# Calculated formation energy and net spin moment per atom for crystals that contain titanium

For this part of the report we calculated the formation energy and net spin moment per atom of 16 crystals that contain titanium using PBE in VASP, and the results are collected in the table. Unlike the other columns, the mean atomic mass is taken from the formula and not from the calculations. It is worth remembering that some of these crystals exist only on paper, and calculations of this kind do not show which ones can be made.

```
crystal,structure,formation energy (eV/atom),mean atomic mass (u),net moment per atom (μB)
TiAlCoIr,P4mm,-0.731,81.50,0.26
TiTaNb2Co8,P3m1,-0.212,73.84,0.32
Ti2Mn2CdGe7,I-4m2,-0.090,68.87,0.00
Ti2InNi2,P4_2/mnm,-0.410,65.59,0.00
Ti4Co2Ge5,Ibam,-0.490,61.13,0.00
ZrTi2Ni9,R-3m,-0.463,59.60,0.00
ZrTi7Co8,I4/mmm,-0.369,56.11,0.43
Ba3Ti2TaO9,P4/mmm,-3.049,55.51,0.04
Ti4Al4NiCu3,Pm,-0.337,45.73,0.35
Y3TiO6,R3,-3.326,41.06,0.10
Y2TiNiO6,P2_1/c,-2.890,38.04,0.20
Ti7Co6B8,P6/m,-0.759,36.91,0.00
TiVCrN3,P3m1,-1.052,32.14,0.40
TiCrC2,Fd-3m,-0.397,30.97,0.22
TiVO4,C2/c,-2.684,27.13,0.17
Ti3CoB8,P6/mmm,-0.808,24.08,0.00
```

Knowing the net spin moment per atom of a crystal in this table does not tell us much about its formation energy.